Calculations with r2SCAN in the unnamed plane-wave code supply the volumes per atom of 14 crystals of space group I4/mmm, which the following table sets side by side. The formula alone fixes the mean atomic mass, so this column is not a computed result.

| crystal | volume per atom (Å³) | mean atomic mass (u) |
|---|---|---|
| Ir | 14.7 | 192.22 |
| W | 16.3 | 183.84 |
| Ta8Co | 17.1 | 167.39 |
| Ba8Bi4H2O | 35.5 | 130.17 |
| Ni4AgSn2Sb | 17.1 | 87.73 |
| ZrHf2C3 | 12.7 | 80.71 |
| Zn3Ru | 13.4 | 74.30 |
| SrNi2Ge2 | 17.8 | 70.05 |
| Zn8SiGe2Sn | 18.2 | 67.92 |
| LaSi2 | 26.2 | 65.03 |
| V7Ni | 12.8 | 51.91 |
| BaAl4 | 23.6 | 49.05 |
| Sr3Al2O6 | 12.9 | 37.53 |
| NaCuO | 14.9 | 34.18 |

The largest volume per atom belongs to Ba8Bi4H2O (35.5 Å³) and the smallest to ZrHf2C3 (12.7 Å³). The mean atomic mass and the volume per atom show no clear relation in this table.